### Films with (10-10) faces and their mean nearest-neighbour distance and surface energy

We calculated the mean nearest-neighbour distance and surface energy of 10 films with (10-10) faces at the EAM level with LAMMPS. The values are listed in the table below.

\begin{tabular}{lrrrr}
\hline
crystal & crystal structure & film & mean nearest-neighbour distance (Å) & surface energy (J/m²) \\
\hline
Mg(10-10) & hcp & 11.0 Å & 3.1392 & 0.38 \\
MgAl(10-10) & R-3m & 5.3 Å & 2.8469 & 0.76 \\
Al(10-10) & P6\_3/mmc & 9.9 Å & 2.8039 & 0.96 \\
AgAu(10-10) & R-3m & 5.9 Å & 2.7542 & 1.09 \\
AuPd(10-10) & R-3m & 5.7 Å & 2.7115 & 1.38 \\
Cu(10-10) & P6\_3/mmc & 6.7 Å & 2.5178 & 1.58 \\
NiPd(10-10) & R-3m & 3.9 Å & 2.4948 & 1.79 \\
TaCu(10-10) & R-3m & 5.6 Å & 2.5751 & 2.03 \\
CoPt(10-10) & R-3m & 6.2 Å & 2.5207 & 2.59 \\
W2Mo(10-10) & P-3m1 & 7.7 Å & 2.6685 & 2.99 \\
\hline
\end{tabular}

The values of surface energy span the interval between 0.38 J/m², for Mg(10-10), and 2.99 J/m², for W2Mo(10-10). The mean nearest-neighbour distance and the surface energy are inversely correlated in this set: a larger mean nearest-neighbour distance is mostly accompanied by a lower surface energy. W2Mo(10-10) and Cu(10-10) provide a counterexample. The mean nearest-neighbour distance of W2Mo(10-10) is larger (2.6685 Å against 2.5178 Å), but the surface energy of W2Mo(10-10) is higher (2.99 J/m² against 1.58 J/m²).